# Point defects in crystals that contain silicon, computed distance to the site's neighbours, density of states near the Fermi level and change in volume per atom

Below are distance to the site's neighbours, density of states near the Fermi level and change in volume per atom of 7 point defects in crystals that contain silicon. The values come from r2SCAN calculations run in the unnamed plane-wave code.

```
crystal	crystal structure	defect	mean distance to neighbours (Å)	DOS within 0.4 eV of the Fermi level (states/eV per atom)	change in volume (%)
Ti4Si5Ge3	C2	20% Sb	2.80	0.312	6.00
Si2GeSn	P-6m2	Pb-doped, cell of 32 atoms	2.63	0.102	0.48
HfSi2	Cmcm	Ga-doped, cell of 30 atoms	2.71	0.200	0.36
Si5Sn2	R3m	Sb-doped, cell of 42 atoms	2.59	0.161	-0.19
SrPt2Si	P6_222	Ca-doped, cell of 36 atoms	3.50	0.359	-0.54
Zr2HfTiSi4	Pm	12.5% Ta	2.71	0.313	-1.12
HfSi	Pnma	12.5% Nb	2.71	0.291	-1.30
```

Crystals with a higher density of states near the Fermi level mostly have a larger distance to the site's neighbours as well. Sb-doped Si5Sn2 and Pb-doped Si2GeSn break the pattern. Density of states near the Fermi level: 0.161 states/eV per atom for Sb-doped Si5Sn2, 0.102 states/eV per atom for Pb-doped Si2GeSn. Distance to the site's neighbours: 2.59 Å for Sb-doped Si5Sn2, 2.63 Å for Pb-doped Si2GeSn, so the distance to the site's neighbours of Sb-doped Si5Sn2 is smaller.